Sheets that contain tellurium and their ionisation energy, band gap, interlayer binding energy and electron affinity

I ran PBE+D3(BJ) calculations in Quantum ESPRESSO for 6 sheets that contain tellurium. The table gives their ionisation energy, band gap, interlayer binding energy and electron affinity.

| crystal | form | ionisation energy (eV) | band gap (eV) | binding energy of the two layers (J/m²) | electron affinity (eV) |
|---|---|---|---|---|---|
| InTe | turned 180°, Te over In | 5.0 | 0.941 | 0.300 | 4.11 |
| Bi2Te3 | parallel, Te over Te | 5.1 | 0.823 | 0.232 | 4.28 |
| GaTe | turned 180°, Te over Ga | 4.9 | 0.789 | 0.305 | 4.09 |
| Bi2Te2Se | turned 180°, Te over Te | 5.2 | 0.723 | 0.232 | 4.45 |
| Bi2TeSe2 | parallel, Se over Te | 5.5 | 0.717 | 0.416 | 4.78 |
| Sb2Te3 | turned 180°, Te over Te | 4.7 | 0.549 | 0.239 | 4.16 |

For electron affinity, Bi2TeSe2 is at the top with 4.78 eV. GaTe is at the bottom with 4.09 eV. Crystals with a higher ionisation energy mostly have a larger electron affinity as well. It is a tendency, not a strict rule. Against this, InTe has a higher ionisation energy than Sb2Te3 (5.0 eV against 4.7 eV). Its electron affinity, 4.11 eV, is smaller than that of Sb2Te3, 4.16 eV. For the 3 crystals that contain bismuth, I get a mean electron affinity of 4.50 eV. The remaining ones give 4.12 eV.